Table: maximum shift of a host atom, defect formation energy and density of states near the Fermi level of hydrogen interstitials

This table holds maximum shift of a host atom, defect formation energy and density of states near the Fermi level of 10 hydrogen interstitials, each computed with PBEsol using VASP.

| crystal | crystal structure | defect | max. shift of a host atom (Å) | defect formation energy (eV) | DOS within 0.4 eV of the Fermi level (states/eV per atom) |
|---|---|---|---|---|---|
| AgO | P4_2/mmc | H interstitial, cell of 33 atoms | 0.083 | 1.6 | 0.5 |
| WSi2 | I4/mmm | H interstitial, cell of 28 atoms | 0.151 | 1.4 | 0.1 |
| Ga2SbAs | R3m | H interstitial, cell of 33 atoms | 0.461 | 1.3 | 0.1 |
| Al4CuPt | P4/mmm | H interstitial, cell of 25 atoms | 0.062 | 0.3 | 0.3 |
| LuAl2 | cubic Laves | H interstitial, cell of 25 atoms | 0.078 | 0.0 | 0.5 |
| Pd | P6_3/mmc | H interstitial, cell of 37 atoms | 0.027 | -0.3 | 1.7 |
| Y3Si2I | P-3m1 | H interstitial, cell of 25 atoms | 0.167 | -0.4 | 0.3 |
| NbO | Pm-3m | H interstitial, cell of 25 atoms | 0.006 | -0.5 | 0.4 |
| Zr | fcc | H interstitial, cell of 28 atoms | 0.028 | -0.8 | 1.4 |
| ZrTiH2 | Pmmm | H interstitial, cell of 33 atoms | 0.051 | -0.8 | 0.6 |

- The maximum shift of a host atom spans 0.006 Å (the H interstitial in NbO) to 0.461 Å (the H interstitial in Ga2SbAs).
- Where the density of states near the Fermi level is higher, the maximum shift of a host atom is smaller in most cases.
- The H interstitial in ZrTiH2 and the H interstitial in NbO run against this: the H interstitial in ZrTiH2 has the higher density of states near the Fermi level (0.6 states/eV per atom against 0.4 states/eV per atom), yet its maximum shift of a host atom is larger, 0.051 Å against 0.006 Å.

All defects are taken as neutral. Energies refer to exchange of atoms with the pure elements.